**Germanium-doped crystals: maximum atomic spin moment and gap between filled and empty levels**

VASP calculations with HSE06 gave the maximum atomic spin moment and gap between filled and empty levels of the 10 germanium-doped crystals in the table. The calculations use structures relaxed previously with r2SCAN.

```
crystal   crystal structure                      defect  max. spin moment of an atom (μB)  gap between filled and empty levels (eV)
Na3BiO4                P2/c  Ge-doped, cell of 32 atoms                               0.4                                     2.266
MgAl2O4              spinel  Ge-doped, cell of 56 atoms                               0.4                                     1.192
YVO4               I4_1/amd  Ge-doped, cell of 36 atoms                               0.2                                     0.733
MgSe               wurtzite  Ge-doped, cell of 48 atoms                               0.6                                     0.722
Ba3Nb2O8               R-3m  Ge-doped, cell of 26 atoms                               0.5                                     0.613
MgSnAsP          I2_12_12_1  Ge-doped, cell of 32 atoms                               0.3                                     0.592
Ga2CdSe4                I-4  Ge-doped, cell of 35 atoms                               0.1                                     0.587
CdSiAs2               I-42d  Ge-doped, cell of 32 atoms                               0.2                                     0.431
Na3P               P6_3/mmc  Ge-doped, cell of 24 atoms                               0.3                                     0.000
BeS             zinc blende  Ge-doped, cell of 54 atoms                               0.6                                     0.000
```

Here the maximum atomic spin moment gives no clear indication of the gap between filled and empty levels. Crystals that contain oxygen (4 in the table) average 1.201 eV in gap between filled and empty levels, while the others average 0.389 eV.